### Table of gap between filled and empty levels and defect formation energy for point defects in crystals that contain cadmium

This entry records gap between filled and empty levels and defect formation energy of 8 point defects in crystals that contain cadmium. The values were calculated with PBE, using VASP.

```
crystal      crystal structure                                                                     defect  gap between filled and empty levels (eV)  defect formation energy (eV)
Zn4Cd3HgSe8                R3m                                 Zn vacancy (site 2 of 2), cell of 31 atoms                                     0.000                           3.0
Li2CdGeO4               C222_1                                               Cd vacancy, cell of 31 atoms                                     0.000                           5.1
Cd3Te2Se                  P3m1                                Cd vacancy (next to 4 Te), cell of 23 atoms                                     0.000                           2.5
Cd2HgSeS2                 P3m1                 Hg-on-Cd antisite (next to 3 S and 1 Se), cell of 24 atoms                                     0.053                           1.0
Cd4Hg2Se5S                P3m1                 Se-on-Hg antisite (next to 1 S and 3 Se), cell of 36 atoms                                     0.083                           1.5
CdSe               zinc blende                                           O interstitial, cell of 33 atoms                                     0.344                           0.2
CdS                      I-4m2  S interstitial, −0.5% biaxial strain in the (001) plane, cell of 33 atoms                                     0.662                           1.6
ZnCdSeS                   P3m1                          Se-on-S antisite (next to 4 Zn), cell of 32 atoms                                     0.704                           0.0
```

A tendency showed between gap between filled and empty levels and defect formation energy: as one rose, the other mostly fell. The S interstitial in CdS and the Hg-on-Cd antisite in Cd2HgSeS2 did not fit the tendency. The S interstitial in CdS had the larger gap between filled and empty levels, 0.662 eV against 0.053 eV, and still the higher defect formation energy, 1.6 eV against 1.0 eV. In defect formation energy, the table spanned 0.0 eV (the Se-on-S antisite in ZnCdSeS) to 5.1 eV (the Cd vacancy in Li2CdGeO4). Of the crystals listed, 4 contain sulfur. Their mean defect formation energy was 1.0 eV, that of the others 2.7 eV. Only neutral defects were considered. Their energies assume exchange of atoms with the pure elements.